**Computed minimum direct gaps for crystals that contain hafnium**

We calculated the minimum direct gaps of 13 crystals that contain hafnium with PBEsol, using GPAW, and collected the results in the table. Before these calculations, the structures had been relaxed with a different method, PBE. The mean atomic mass is not a calculated result. It follows directly from the formula.

| crystal | structure | minimum direct gap (eV) | mean atomic mass (u) |
|---|---|---|---|
| KHf2BiO6 | Amm2 | 3.76 | 70.11 |
| SrHf2SnO6 | Amm2 | 3.35 | 65.93 |
| HfSnO4 | P2_1/m | 2.64 | 60.20 |
| SrCaHf2O6 | P4/mmm | 3.92 | 58.07 |
| Hf3SiO8 | C2/m | 2.65 | 57.63 |
| ZrHfGeO6 | P3m1 | 2.12 | 48.70 |
| HfTiO4 | P2_12_12 | 2.61 | 48.39 |
| HfSi2PbO8 | I-4m2 | 1.12 | 47.49 |
| Y2HfTiO7 | Cm | 4.32 | 46.92 |
| Mg4Hf2SiSnN8 | P1 | 2.60 | 44.57 |
| HfSiGe4N8 | C2/m | 0.83 | 43.51 |
| SrMgHfTiO6 | Pmmm | 2.11 | 43.43 |
| HfSi3GeSnN8 | Pm | 1.97 | 40.44 |

Compare the minimum direct gap and mean atomic mass columns: a larger minimum direct gap tends to go with a higher mean atomic mass. HfSnO4 and Y2HfTiO7 break the rule: Y2HfTiO7 has a larger minimum direct gap (4.32 eV against 2.64 eV) and still a lower mean atomic mass (46.92 u against 60.20 u). The 5 crystals that contain silicon have a mean minimum direct gap of 1.83 eV, the others one of 3.10 eV. HfSnO4 and Mg4Hf2SiSnN8 have nearly the same minimum direct gap (2.64 eV and 2.60 eV), but their mean atomic mass differs clearly: 60.20 u against 44.57 u. The largest minimum direct gap in the table belongs to Y2HfTiO7 (4.32 eV), the smallest to HfSiGe4N8 (0.83 eV).